I calculated the band gap and density of 10 crystals of space group Cm with r2SCAN, using VASP 6.6.1, and the values are collected below.

| crystal | band gap (eV) | density (g/cm³) |
|---|---|---|
| NaLiY2S4 | 2.2 | 3.26 |
| MgZn2CdTe4 | 1.8 | 5.14 |
| AlGa4As3P2 | 1.6 | 4.53 |
| Al3In2As4P | 1.5 | 4.36 |
| ScAlGaIn3N6 | 1.4 | 5.73 |
| Ge2SnTe3 | 0.6 | 6.02 |
| AlGa2InSbAs3 | 0.4 | 5.08 |
| Si6Ge5C | 0.4 | 3.96 |
| AlGa3Sb2N2 | 0.0 | 5.64 |
| BaNaP6 | 0.0 | 3.08 |

Knowing the density of a crystal here says little about its band gap. Taking the 3 crystals that contain phosphorus separately, I get a mean density of 3.99 g/cm³. The other crystals average 4.98 g/cm³.